Minimum direct gap, effective hole mass and volume per atom in a set of crystals that contain phosphorus

The table below gives the minimum direct gap, effective hole mass and volume per atom of 13 crystals that contain phosphorus, calculated with r2SCAN in VASP.

| crystal | minimum direct gap (eV) | hole mass (mₑ) | volume per atom (Å³) |
|---|---|---|---|
| Al5As4P (R3m) | 2.590 | 0.31 | 22.4 |
| Al7Sb3P4 (R3m) | 0.808 | 0.31 | 24.1 |
| Al3As2P (P3m1) | 2.745 | 0.30 | 22.0 |
| ScPO4 (Cmmm) | 1.766 | 1.92 | 9.6 |
| Ga3In2As4P (R3m) | 0.383 | 0.10 | 24.5 |
| Al4SbAsP2 (Pmm2) | 1.016 | 0.37 | 23.1 |
| GaIn3P4 (Amm2) | 0.970 | 0.19 | 24.3 |
| Au3PS3 (R3c) | 2.161 | 1.15 | 21.7 |
| CsCdP3O6 (R3) | 3.835 | 1.11 | 17.5 |
| GaAlP2 (Pmn2_1) | 1.889 | 0.29 | 20.4 |
| Nb2VPO10 (Pm) | 1.330 | 4.34 | 13.6 |
| In3AsP2 (Imm2) | 0.682 | 0.12 | 26.6 |
| Al6SbAs2P3 (Cm) | 1.138 | 0.30 | 22.6 |

On the whole, the volume per atom and the effective hole mass move in opposite directions: a larger volume per atom mostly goes with a smaller effective hole mass. One exception is Al4SbAsP2. Its volume per atom of 23.1 Å³ is larger than the 20.4 Å³ of GaAlP2, but its effective hole mass, 0.37 mₑ, is larger than that of GaAlP2, 0.29 mₑ.

Calculations of this kind do not show whether all of these crystals can be made, and some of them exist only on paper.